Below are mean nearest-neighbour distance, minimum direct gap and effective hole mass of 6 single layers. All values were calculated with r2SCAN using VASP.

| crystal | mean nearest-neighbour distance (Å) | minimum direct gap (eV) | hole mass (mₑ) |
|---|---|---|---|
| ZnSnTe2 | 2.720 | 1.5 | 0.20 |
| ScSnSbS4 | 2.683 | 1.2 | 0.34 |
| HfS2 | 2.541 | 2.4 | 0.27 |
| ZrHfSn2S8 | 2.541 | 1.9 | 0.38 |
| ZrBr2 | 2.763 | 0.8 | 1.04 |
| WMoTeSe3 | 2.562 | 1.4 | 0.53 |

Where the minimum direct gap is larger, the mean nearest-neighbour distance is usually smaller. Compare ZnSnTe2 with ScSnSbS4: minimum direct gap 1.5 eV and 1.2 eV, mean nearest-neighbour distance 2.720 Å and 2.683 Å. Here the larger minimum direct gap comes with the larger mean nearest-neighbour distance.